Table of calculated surface energy, ionisation energy, band gap and mean nearest-neighbour distance for films that contain zirconium

The surface energy, ionisation energy, band gap and mean nearest-neighbour distance reported here for 11 films that contain zirconium are calculated values. They were obtained with the unnamed code, using PBEsol.

```
crystal         crystal structure    film  surface energy (J/m²)  ionisation energy (eV)  band gap (eV)  mean nearest-neighbour distance (Å)
ZrTiO4(100)                Pmn2_1   7.8 Å                   0.48                   7.369           3.86                                1.849
ZrHfO4(100)                 I-4m2   8.0 Å                   1.00                   6.775           3.93                                1.989
ZrO2(001)                    Pnma   9.7 Å                   0.82                   6.189           3.94                                1.990
CaZrS3(010)                  Pnma   5.5 Å                   0.96                   6.091           1.70                                2.453
ZrSe2(100)                 P2_1/c  19.2 Å                   0.51                   5.551           0.24                                2.610
ZrTiPb2O6(010)               Amm2   8.0 Å                   0.77                   5.446           2.69                                2.013
Li2MgZrO4(100)              I-4m2   6.3 Å                   1.02                   5.147           2.92                                2.043
ZrInAgTe3(010)             P2_1/m   8.2 Å                   0.44                   4.993           0.69                                2.799
ZrZnN2(11-20)                P3m1   4.9 Å                   1.67                   4.244           1.70                                1.925
ZrHfC2(10-10)                R-3m   3.8 Å                   3.02                   3.632           0.38                                2.161
ZrSiC2(10-10)              P6_3mc  14.3 Å                   1.03                   3.241           0.24                                1.941
```

The band gaps and ionisation energies in the table are broadly correlated: crystals with a larger band gap mostly show a higher ionisation energy. Counter to this tendency, the ionisation energy of ZrZnN2(11-20) (4.244 eV) is lower than that of ZrSe2(100) (5.551 eV), even though the band gap of ZrZnN2(11-20) is larger (1.70 eV vs 0.24 eV). When the crystals are divided according to whether they contain oxygen, the mean band gap is 3.47 eV for the 5 that do and 0.82 eV for those that do not.